The formation energy, density and volume per atom of crystals that contain copper as calculated

Calculations with r2SCAN in the unnamed code supply the formation energy, density and volume per atom of 12 crystals that contain copper, and the table collects the results. Mean atomic mass is included for comparison, but it comes from the formula and not from the calculations.

| crystal | structure | formation energy (eV/atom) | mean atomic mass (u) | density (g/cm³) | volume per atom (Å³) |
|---|---|---|---|---|---|
| NaCuAg2I4 | P-42m | -0.654 | 101 | 4.796 | 35.0 |
| GaCuSeS | Cc | -0.649 | 61 | 5.037 | 20.1 |
| CuPdSi4 | R-3m | 0.043 | 47 | 5.095 | 15.3 |
| AlCuO2 | R-3m | -2.289 | 31 | 5.140 | 9.9 |
| LiCu7O4 | C2/m | -0.664 | 43 | 5.652 | 12.6 |
| Cu4SiGeTe6 | Cm | -0.115 | 93 | 5.867 | 26.4 |
| CuSn4 | Ccce | 0.127 | 108 | 7.459 | 24.0 |
| In8CoCuPd2 | I4/mmm | -0.239 | 104 | 8.296 | 20.9 |
| AlCu2Mo3 | P4/mmm | 0.122 | 74 | 8.689 | 14.1 |
| Cu2PdH2 | I4/mmm | 0.069 | 47 | 8.867 | 8.8 |
| NiCu3 | Cmmm | 0.024 | 62 | 9.308 | 11.1 |
| In2CuAg4Au | Pmm2 | -0.048 | 115 | 10.825 | 17.7 |

Of all the crystals in the table, NaCuAg2I4 has the largest volume per atom, at 35.0 Å³, whereas Cu2PdH2 has the smallest volume per atom, at 8.8 Å³. If we order the crystals by mean atomic mass, we see that those with a higher mean atomic mass mostly also have a larger volume per atom, though not in every case. In2CuAg4Au and Cu4SiGeTe6 run against this tendency. In2CuAg4Au has the higher mean atomic mass (115 u against 93 u), while its volume per atom of 17.7 Å³ is smaller than the 26.4 Å³ of Cu4SiGeTe6.